The table lists the density and formation energy of 7 crystals that contain beryllium, all calculated with optPBE-vdW in VASP.

\begin{tabular}{lrr}
\hline
crystal & density (g/cm³) & formation energy (eV/atom) \\
\hline
Be5CdTe6 (P31m) & 5.12 & -0.3839 \\
Be2Hg3Se4S (I-4m2) & 6.62 & -0.3694 \\
Mg3Be2CdTe6 (Cm) & 4.38 & -0.6278 \\
Mg4BeCdTe6 (Cm) & 4.17 & -0.7461 \\
ZnBeTe2 (P3m1) & 5.18 & -0.3984 \\
Zn3Be2Se4S (I-4m2) & 4.53 & -0.7966 \\
MgBe4CdTe6 (P3) & 4.83 & -0.4377 \\
\hline
\end{tabular}

The calculated density was highest for Be2Hg3Se4S (6.62 g/cm³) and lowest for Mg4BeCdTe6 (4.17 g/cm³). Where the formation energy was higher, the density was usually higher too. The tendency did not hold for Be5CdTe6 and ZnBeTe2. Be5CdTe6 had a formation energy of -0.3839 eV/atom and a density of 5.12 g/cm³, while ZnBeTe2 had -0.3984 eV/atom and 5.18 g/cm³, so the higher formation energy came with the lower density.